# Calculated surface energy, mean nearest-neighbour distance, electron affinity and minimum direct gap of films with (100) faces

The table lists surface energy, mean nearest-neighbour distance, electron affinity and minimum direct gap for 16 films with (100) faces. All values were calculated with PBEsol in VASP.

```
crystal         crystal structure    film  surface energy (J/m²)  mean nearest-neighbour distance (Å)  electron affinity (eV)  minimum direct gap (eV)
LaCuTeO(100)               P4/nmm  10.3 Å                  0.697                                2.415                     2.1                      1.1
ScInN2(100)                  C2/m   6.9 Å                  1.034                                2.219                     2.8                      1.9
K2S3(100)                  Cmc2_1   7.1 Å                  0.264                                2.484                     3.0                      1.7
Sr2ZrTiO6(100)               I4/m   8.4 Å                  1.141                                2.043                     3.1                      2.9
Zn5Se4S(100)                I-4m2   4.0 Å                  0.351                                2.331                     3.3                      2.4
MgZn2O3(100)                   C2   4.8 Å                  1.253                                1.894                     3.6                      1.9
In3SbP2(100)                 Imm2   8.6 Å                  0.542                                2.575                     3.9                      1.1
In2BSb3(100)                 Imm2   4.2 Å                  0.392                                2.412                     3.9                      1.1
Ga3In2Sb5(100)               Imm2   8.9 Å                  0.497                                2.678                     4.0                      0.7
CuAsS(100)                   Pnma  11.3 Å                  0.472                                2.239                     4.2                      0.2
In2CuPS2(100)               I-4m2   4.0 Å                  0.452                                2.360                     4.2                      0.8
Al4GaAs5(100)                Imm2   8.0 Å                  0.787                                2.437                     4.2                      1.1
AlGa4N5(100)                  I-4   3.5 Å                  2.770                                1.888                     4.3                      1.2
IrSbTe(100)                Pca2_1   6.4 Å                  1.085                                2.579                     4.4                      0.5
Al2GaP3(100)                 Imm2   5.8 Å                  1.017                                2.339                     5.2                      0.6
TiSiO4(100)                  Cmmm   9.4 Å                  0.935                                1.780                     6.8                      0.7
```

A larger electron affinity tends to go with a smaller minimum direct gap. This is a tendency, not a strict rule. MgZn2O3(100) and LaCuTeO(100) go against this tendency. MgZn2O3(100) has the larger electron affinity of the two (3.6 eV against 2.1 eV). Yet its minimum direct gap is larger: 1.9 eV against 1.1 eV.

The 3 crystals that contain copper have a mean minimum direct gap of 0.7 eV. The others have a mean of 1.4 eV. Of all crystals listed, Sr2ZrTiO6(100) has the largest minimum direct gap (2.9 eV) and CuAsS(100) the smallest (0.2 eV).